### Minimum direct gaps for crystals of space group P4/mmm

We calculated minimum direct gaps for 17 crystals of space group P4/mmm. The method was LDA. The program was Quantum ESPRESSO. The results are listed below. The crystal structures were relaxed with r2SCAN before these calculations. Unlike the other columns, the mean atomic mass needs no calculation. It is fixed by the formula. Some crystals in this set exist only on paper. Calculations of this kind cannot tell which ones can be made.

| crystal | minimum direct gap (eV) | mean atomic mass (u) |
|---|---|---|
| NbO2F | 1.952 | 36.0 |
| BaSrHf2O6 | 3.887 | 67.8 |
| Ba2ScNbO6 | 0.698 | 50.9 |
| Ba2SrTi3O9 | 1.927 | 43.3 |
| Sr2NbAlO6 | 1.079 | 39.1 |
| Ba3GeSe4 | 1.240 | 100.1 |
| Ba2TiSnO6 | 2.841 | 53.7 |
| Ba4Zr3TiO12 | 1.989 | 53.1 |
| BaCaHf2O6 | 3.624 | 63.0 |
| SrHfAl2O6 | 2.729 | 41.6 |
| BaSn2PbO6 | 1.645 | 67.8 |
| CsSnI2Br | 0.319 | 117.1 |
| Sr2Ti3PbO9 | 2.094 | 44.7 |
| Sr2ZrTiO6 | 2.396 | 41.0 |
| Sr2HfTiO6 | 2.470 | 49.8 |
| CsPbI2Br | 1.317 | 134.8 |
| Ba2ZrHfO6 | 3.413 | 64.0 |

The minimum direct gap ranges from 0.319 eV for CsSnI2Br to 3.887 eV for BaSrHf2O6. No clear trend links minimum direct gap and mean atomic mass in these data. For the 5 crystals that contain hafnium, the minimum direct gap averages 3.225 eV. For all others it averages 1.625 eV.